This table records the net spin moment per atom, density of states near the Fermi level, degree of spin polarisation near the Fermi level and volume per atom obtained for 7 crystals of space group C2/m. All values were calculated with PBE in the unnamed code.

| crystal | net moment per atom (μB) | DOS within 0.2 eV of the Fermi level (states/eV per atom) | degree of spin polarisation (%) | volume per atom (Å³) |
|---|---|---|---|---|
| MnPd | 2.16 | 0.44 | 28 | 15.27 |
| MnNiPd2O4 | 0.56 | 0.46 | 10 | 11.22 |
| Nb4VN5 | 0.03 | 0.52 | 5 | 10.45 |
| FeNiPd2O4 | 0.25 | 0.68 | 24 | 10.84 |
| FePd | 1.62 | 0.69 | 61 | 13.89 |
| Ta2MnCrW2 | 0.20 | 1.16 | 28 | 15.57 |
| MnCo | 1.85 | 1.23 | 17 | 11.40 |

The largest volume per atom was found for Ta2MnCrW2, at 15.57 Å³. The smallest volume per atom belonged to Nb4VN5, at 10.45 Å³. A higher degree of spin polarisation near the Fermi level generally went together with a larger volume per atom. FePd was an exception when compared with Ta2MnCrW2. Its degree of spin polarisation near the Fermi level was higher, 61 % against 28 %, and yet its volume per atom was smaller, 13.89 Å³ against 15.57 Å³.